# Results for point defects in crystals that contain aluminium: maximum shift of a host atom, defect formation energy and outward shift of the neighbours

Below are the maximum shift of a host atom, defect formation energy and outward shift of the neighbours of 8 point defects in crystals that contain aluminium. They were calculated with UPET, using PET-OMat-S.

```
crystal       crystal structure                                                       defect  max. shift of a host atom (Å)  defect formation energy (eV)  mean outward shift of neighbours (Å)
Al6InAs2P5                 Imm2                   Al vacancy (site 2 of 6), cell of 27 atoms                           0.12                           4.7                                -0.025
Ti2TaAl11Ni2               P4mm                 Ni vacancy (next to 12 Al), cell of 31 atoms                           0.11                           2.1                                 0.019
Al4As3P                    Pmm2            P-on-Al antisite (next to 4 As), cell of 32 atoms                           0.05                           2.6                                 0.044
Al10WMo                    P312                   Al vacancy (site 5 of 5), cell of 35 atoms                           0.10                           1.6                                -0.029
MnAlGe                   P4/nmm                          Al-on-Ge antisite, cell of 24 atoms                           0.05                           0.1                                -0.002
Hf2Al3Cu                     Cm         Al vacancy (next to 2 Al and 1 Cu), cell of 35 atoms                           0.17                           2.1                                -0.140
Sc5Al3N8                   C2/m                   Sc vacancy (site 2 of 3), cell of 31 atoms                           0.15                           8.3                                 0.123
Al3SbAs2                   Imm2  As-on-Al antisite (next to 2 As and 2 Sb), cell of 30 atoms                           0.18                           1.6                                 0.118
```

In these results, maximum shift of a host atom and defect formation energy did not appear to be related in any clear way.

The defects were neutral, and their energies were for atoms exchanged with the pure elements.